The table lists the ionisation energy, minimum direct gap and electron affinity of 7 sheets that contain selenium, calculated with SCAN in VASP. All calculations use structures relaxed earlier with PBE.

| crystal | ionisation energy (eV) | minimum direct gap (eV) | electron affinity (eV) |
|---|---|---|---|
| PtSnSe4 | 5.8 | 1.5 | 4.7 |
| Hf3SeS5 | 6.5 | 1.5 | 5.1 |
| Bi4Se3S3 | 6.3 | 1.4 | 5.3 |
| SnSeS | 6.5 | 1.4 | 5.3 |
| ZrHf2Se3S3 | 6.1 | 1.2 | 5.1 |
| ZrSnSe2S2 | 6.4 | 0.7 | 5.9 |
| Hf2TiSe3S3 | 5.9 | 0.5 | 5.4 |

Where the electron affinity is larger, the minimum direct gap is mostly smaller. Compare Bi4Se3S3 and ZrHf2Se3S3: the electron affinity is 5.3 eV against 5.1 eV, the minimum direct gap 1.4 eV against 1.2 eV, so Bi4Se3S3 combines a larger electron affinity with a minimum direct gap that is larger. The largest electron affinity belongs to ZrSnSe2S2, the smallest to PtSnSe4.